The table below has 16 sheets that contain sulfur in it. The columns are band gap and energy above the bulk. None of it is measured. It all comes from rev-vdW-DF2 runs in Quantum ESPRESSO 7.5.

| crystal | form | band gap (eV) | energy above the bulk (J/m²) |
|---|---|---|---|
| HgSnS2 | 3 layers | 0.00 | 1.17 |
| ZrSO | 3 layers | 0.00 | 0.71 |
| GeSb2Te3S | 2 layers | 0.00 | 0.49 |
| VS2 | 4 layers | 0.00 | 0.46 |
| TaS2 | 4 layers | 0.00 | 0.43 |
| Ge2Sb4Te5S3 | 2 layers | 0.00 | 0.43 |
| PtS2 | 4 layers | 0.53 | 0.41 |
| WS2 | 3 layers | 1.21 | 0.38 |
| HfPtSe2S2 | 2 layers | 0.21 | 0.36 |
| Sn2SbS2I3 | 2 layers | 0.96 | 0.34 |
| Hf3TiS8 | single layer | 0.77 | 0.33 |
| TaSnS4 | single layer | 0.00 | 0.33 |
| Ge2BiSbS5 | single layer | 0.72 | 0.31 |
| CdSnSeS | single layer | 0.98 | 0.31 |
| ZrSn3S8 | single layer | 0.66 | 0.28 |
| SnPS3 | 3 layers | 1.53 | 0.26 |

The band gap and the energy above the bulk mostly pull in opposite directions. The crystals with the larger band gap tend to have the lower energy above the bulk. The trend isn't perfect. Compare WS2 with ZrSn3S8. Band gap: 1.21 eV and 0.66 eV. Energy above the bulk: 0.38 J/m² and 0.28 J/m². So WS2 has the larger band gap, but its energy above the bulk is higher.